# Calculated band gap, effective hole mass and effective electron mass of crystals of four elements

All values in the table were calculated with mTASK using VASP. They cover the band gap, effective hole mass and effective electron mass of 9 crystals of four elements. Geometries were taken from a prior relaxation with r2SCAN.

| crystal | structure | band gap (eV) | hole mass (mₑ) | electron mass (mₑ) |
|---|---|---|---|---|
| Li2TaBiO6 | R3 | 2.5 | 2.7 | 0.633 |
| HfSi2GeO8 | Pm | 3.5 | 1.6 | 0.703 |
| TiSi2GeO8 | Pm | 2.4 | 1.5 | 1.210 |
| Ba2CdSe2F2 | P-4m2 | 3.5 | 1.1 | 0.423 |
| LiTa2AgS6 | R3 | 1.2 | 1.0 | 0.514 |
| LiTiAlPd | F-43m | 1.2 | 0.9 | 3.004 |
| Mg2HgC3N6 | C2/m | 2.1 | 0.9 | 0.985 |
| CaMg2SbN | P4/mmm | 1.2 | 0.2 | 0.170 |
| B3SbAsP | P3m1 | 0.8 | 0.2 | 0.299 |

A larger band gap mostly goes with a larger effective hole mass. Ba2CdSe2F2 has a larger band gap than Li2TaBiO6, 3.5 eV against 2.5 eV, but a smaller effective hole mass, 1.1 mₑ against 2.7 mₑ. This runs against the trend. Averaged over the 3 crystals that contain oxygen, the effective hole mass is 1.9 mₑ, against 0.7 mₑ for the rest.